## Calculated density of states near the Fermi level, degree of spin polarisation near the Fermi level and net spin moment per atom of crystals of three elements

We calculated the density of states near the Fermi level, degree of spin polarisation near the Fermi level and net spin moment per atom of 12 crystals of three elements using PBE as implemented in PySCF. The table below collects the values. The mean atomic mass in the table was not a result of the calculations. It followed directly from the chemical formula.

\begin{tabular}{lrrrr}
\hline
crystal & DOS within 0.2 eV of the Fermi level (states/eV per atom) & degree of spin polarisation (\%) & mean atomic mass (u) & net moment per atom (μB) \\
\hline
Li2VS2 (P-4m2) & 0.364 & 92.83 & 25.8 & 0.6 \\
Li2VSe2 (P-4m2) & 0.406 & 99.78 & 44.6 & 0.6 \\
TiAlCo2 (P4/mmm) & 0.419 & 75.54 & 48.2 & 0.3 \\
BaRuO3 (cubic perovskite) & 0.549 & 1.70 & 57.3 & 0.3 \\
Cs2MoCl6 (Fm-3m) & 0.767 & 100.00 & 63.8 & 0.2 \\
Li2VTe2 (P-4m2) & 0.481 & 100.00 & 64.0 & 0.6 \\
GdAlCu (P6\_3/mmc) & 0.836 & 4.20 & 82.6 & 2.5 \\
CoCuAg2 (P-6m2) & 0.640 & 52.27 & 84.6 & 0.5 \\
TiCo2Bi (Heusler) & 1.206 & 58.38 & 93.7 & 0.5 \\
Gd3AlC (Pm-3m) & 0.544 & 26.11 & 102.1 & 4.3 \\
Gd3ZnC (Pm-3m) & 0.660 & 29.37 & 109.8 & 4.5 \\
TaVTe8 (P422) & 0.253 & 5.48 & 125.3 & 0.1 \\
\hline
\end{tabular}

The largest net spin moment per atom belonged to Gd3ZnC (4.5 μB), the smallest to TaVTe8 (0.1 μB). The densities of states near the Fermi level did not follow the net spin moments per atom in any evident way.